### Band gap and electron affinity of sheets that contain oxygen

For each of 16 sheets that contain oxygen the table gives band gap and electron affinity from rev-vdW-DF2 calculations run in Quantum ESPRESSO.

| crystal | form | band gap (eV) | electron affinity (eV) |
|---|---|---|---|
| MgH2O2 | 3 layers | 3.010 | 1.633 |
| ScHO2 | single layer | 3.710 | 1.683 |
| B2O3 | 2 layers | 5.008 | 2.344 |
| CdPb3O4 | 2 layers | 1.348 | 2.921 |
| PbHClO | 2 layers | 2.918 | 3.192 |
| LiH2NO3 | 2 layers | 2.514 | 3.325 |
| V2Sn3O8 | 3 layers | 2.074 | 3.702 |
| SnSO4 | single layer | 4.374 | 3.953 |
| SnO | 5 layers | 0.361 | 4.061 |
| PdSeO3 | single layer | 1.091 | 4.293 |
| BiIO | 2 layers | 1.448 | 4.985 |
| ZnPtO2 | 3 layers | 0.724 | 5.212 |
| WO2 | 4 layers | 1.130 | 5.242 |
| WMoBr4O4 | single layer | 0.967 | 6.005 |
| MoO3 | 3 layers | 1.714 | 6.954 |
| NiO2 | 2 layers | 1.018 | 7.174 |

Crystals with a larger band gap tend to have a smaller electron affinity. The tendency fails for MoO3 compared with SnO. Its band gap is larger (1.714 eV against 0.361 eV), but its electron affinity is larger (6.954 eV against 4.061 eV). Likewise, SnSO4 has a larger band gap than CdPb3O4 (4.374 eV vs. 1.348 eV), while its electron affinity is larger (3.953 eV vs. 2.921 eV). The band gap is largest for B2O3 (5.008 eV) and smallest for SnO (0.361 eV).